Calculated electron mean free path at 300 K, basal-plane phonon-limited resistivity at 300 K, minimum optical phonon frequency and maximum zone-centre phonon frequency without LO shift for crystals that contain molybdenum

Calculated values of electron mean free path at 300 K, basal-plane phonon-limited resistivity at 300 K, minimum optical phonon frequency and maximum zone-centre phonon frequency without LO shift for 13 crystals that contain molybdenum follow. Method: PBEsol, program: unnamed code.

| crystal | structure | electron mean free path at 300 K (nm) | basal-plane phonon-limited resistivity at 300 K (μΩ cm) | min. optical phonon at Γ (cm⁻¹) | max. phonon at Γ, no LO shift (cm⁻¹) |
|---|---|---|---|---|---|
| CuMo | P4/mmm | 6 | 8 | 166.2 | 257.6 |
| TiNbMoC2 | R3m | 8 | 21 | 152.2 | 641.0 |
| TaMo2 | I4/mmm | 24 | 4 | 167.9 | 275.6 |
| TaReMoP3 | P-6 | 7 | 57 | 132.8 | 432.6 |
| Al5Mo | R32 | 11 | 20 | 168.4 | 405.0 |
| TiCo6Mo | P-6m2 | 8 | 15 | 149.2 | 316.4 |
| TaWMoAs3 | R3 | 6 | 27 | 119.2 | 277.6 |
| RuMo | R-3m | 4 | 14 | 113.8 | 161.2 |
| WMoSiC | P3m1 | 8 | 27 | 169.0 | 617.5 |
| Ti2GaMo | P4/mmm | 5 | 21 | 166.6 | 295.8 |
| VMoC | I-4m2 | 3 | 34 | 155.8 | 799.8 |
| PtWMo2 | P4/mmm | 5 | 13 | 126.9 | 233.7 |
| Al2Ru3Mo3 | R32 | 2 | 57 | 98.1 | 342.2 |

As a rule, the entries with higher maximum zone-centre phonon frequencies without LO shift also show higher basal-plane phonon-limited resistivities at 300 K. TiNbMoC2 and Al2Ru3Mo3 go against this: TiNbMoC2 has the higher maximum zone-centre phonon frequency without LO shift (641.0 cm⁻¹ against 342.2 cm⁻¹), yet its basal-plane phonon-limited resistivity at 300 K is lower, 21 μΩ cm against 57 μΩ cm. The maximum zone-centre phonon frequency without LO shift barely differs between TaMo2 (275.6 cm⁻¹) and TaWMoAs3 (277.6 cm⁻¹). The basal-plane phonon-limited resistivity at 300 K does: 4 μΩ cm against 27 μΩ cm. Not all of these crystals need be possible to make. Calculations like these cannot tell, and some of the crystals exist only on paper.